Table 1 lists the elastic constant C11, density and bulk modulus of 15 crystals that contain tantalum, calculated at the PET-OMAD-S level with UPET.

| crystal | C11 (GPa) | density (g/cm³) | bulk modulus (GPa) |
|---|---|---|---|
| TaC (rock salt) | 663 | 14.642 | 307.27 |
| ZrTa3Nb4N8 (P3m1) | 500 | 10.958 | 291.53 |
| TaV5CN5 (P3m1) | 464 | 8.063 | 288.76 |
| TiTaNb2C4 (I-4m2) | 578 | 8.947 | 273.96 |
| TaNbVC2 (R3m) | 420 | 9.893 | 230.47 |
| Ta2Rh (I4/mcm) | 304 | 15.460 | 218.73 |
| TiTa2MoC2 (P3m1) | 413 | 11.280 | 216.24 |
| K2TaPO6 (Fm-3m) | 415 | 6.120 | 212.86 |
| TaSi4C5 (R3m) | 414 | 5.288 | 208.62 |
| TaWMo3As5 (P3m1) | 251 | 10.650 | 187.60 |
| Ta6SnPb (Pm-3) | 313 | 15.941 | 176.59 |
| Ta3Pb (Pm-3n) | 303 | 16.700 | 173.75 |
| TaGe (rock salt) | 337 | 12.011 | 145.44 |
| Li2TaVSe6 (R3) | 71 | 5.883 | 43.85 |
| BaTaTe3 (P6_3/mmc) | 66 | 7.598 | 43.37 |

At 663 GPa, the elastic constant C11 of TaC is the highest in the table. That of BaTaTe3, 66 GPa, is the lowest. There is a clear tendency for the bulk modulus to be higher in crystals whose elastic constant C11 is higher. For TaSi4C5 and Ta2Rh, the trend does not hold: the elastic constant C11 is 414 GPa for TaSi4C5 and 304 GPa for Ta2Rh, whereas the bulk modulus is 208.62 GPa and 218.73 GPa, respectively, so the bulk modulus of TaSi4C5 is lower.